For 10 crystals that contain tin I have computed the mean nearest-neighbour distance and density with GFN1-xTB, using tblite. The results are collected in the table below. The mean atomic mass is derived from the formula of each crystal and not from the calculations.

| crystal | structure | mean atomic mass (u) | mean nearest-neighbour distance (Å) | density (g/cm³) |
|---|---|---|---|---|
| Ge2Sn | Cm | 88.0 | 2.507 | 5.4 |
| SiGe5Sn2 | Pm | 78.6 | 2.490 | 5.1 |
| Si8GeSn2C5 | Cm | 37.2 | 2.032 | 3.9 |
| Si5GeSn2 | Cmm2 | 56.3 | 2.451 | 4.0 |
| Si2Ge2Sn | Cm | 64.0 | 2.463 | 4.3 |
| Si6GeSn5 | Cm | 69.6 | 2.461 | 4.4 |
| Si3Ge4Sn | Fmm2 | 61.7 | 2.451 | 4.2 |
| Si6GeSn | Amm2 | 45.0 | 2.442 | 3.2 |
| Si3Ge4Sn | Cm | 61.7 | 2.466 | 4.2 |
| Si14GeSn | P-42m | 36.5 | 2.429 | 2.7 |

A higher mean atomic mass goes, in most cases, with a higher density. Consider Si6GeSn and Si8GeSn2C5. The mean atomic mass is 45.0 u for Si6GeSn and 37.2 u for Si8GeSn2C5, so Si6GeSn has the higher mean atomic mass. Its density, however, is lower: 3.2 g/cm³, as against 3.9 g/cm³. Although its atoms are heavier, Si6GeSn is the less dense of the two because they take up more room, with a volume per atom of 23.190 Å³ against 15.692 Å³ for Si8GeSn2C5. I find Si8GeSn2C5 and Si14GeSn almost equal in mean atomic mass (37.2 u and 36.5 u), yet far apart in density (3.9 g/cm³ and 2.7 g/cm³).